Densities of states near the Fermi level across crystals that contain tellurium

For 20 crystals that contain tellurium we calculated the densities of states near the Fermi level with LDA in VASP 6.6.1, and the table collects those values. The structures weren't relaxed again. They had been relaxed with PBE+D3(BJ) before. Keep in mind that the mean atomic mass comes from the formula, not from the calculations.

```
crystal,structure,DOS within 0.2 eV of the Fermi level (states/eV per atom),mean atomic mass (u)
GaTe,P6_3/mmc,0.03,99
YTe3,Cmcm,0.24,118
Pt2TeSeS2,P3m1,0.27,110
B2TeS2,P-3m1,0.29,43
HfSnTeSe3,Cm,0.30,110
Pt2TeSe3,P3m1,0.31,126
Pt3Te4,R-3m,0.33,157
SnTeS,P3m1,0.35,93
SiSnTe2S2,Pm,0.38,78
SrZrTe6,Amm2,0.39,118
ZrTiTe2N,R3m,0.40,82
Ti3Te2Se4,P-3m1,0.42,79
In4Te3,R-3m,0.47,120
TiTe2,CdI2 type,0.49,101
NbWTe4,Cm,0.53,131
PtWTeS3,P3m1,0.54,100
TaMoTe3S,P3m1,0.65,115
NbMoTeSe3,P3m1,0.69,92
VSnTe4,P3m1,0.79,113
TaTeS,P-6m2,1.11,114
```

If you try to match density of states near the Fermi level against mean atomic mass, nothing systematic comes out here. For density of states near the Fermi level, the two ends are TaTeS at 1.11 states/eV per atom and GaTe at 0.03 states/eV per atom.